We look at the Young's modulus and bulk modulus of 14 crystals of four elements. The numbers are calculated, not measured. The method is PET-OMAD-S, and the program is UPET 0.3.1.

```
crystal	structure	Young's modulus (GPa)	bulk modulus (GPa)
KAu3IN	P3m1	21	22.61
Sc2BiSbS4	C2	49	62.89
GaAgTeSe	P3m1	37	66.21
Zn3Hg3Se2S4	P1	59	62.59
B6SbP2N3	P31m	258	193.09
NaMoSO	R3m	127	97.51
TaVWC2	R3m	326	270.58
YSc3In2N6	C2/m	288	185.02
Ga3InB2P6	P-4m2	137	97.82
GaInSbP3	P3m1	40	52.49
CdSnBiSb	R3m	27	36.56
Ti2Mo2CN	I-4m2	230	185.74
Al3Ga2Sb4As	R3m	71	52.34
HfTaWN3	P3m1	288	333.91
```

The highest bulk modulus in the table is that of HfTaWN3. The lowest is that of KAu3IN. A higher bulk modulus usually means a higher Young's modulus in this table. The link is a tendency, not an exact one. Compare GaAgTeSe with Al3Ga2Sb4As. The bulk modulus of GaAgTeSe is higher, 66.21 GPa against 52.34 GPa. But the Young's modulus of GaAgTeSe is lower, 37 GPa against 71 GPa. Consider the 5 crystals that contain nitrogen. Their bulk modulus averages 184.07 GPa. For all other crystals, the average is 88.78 GPa.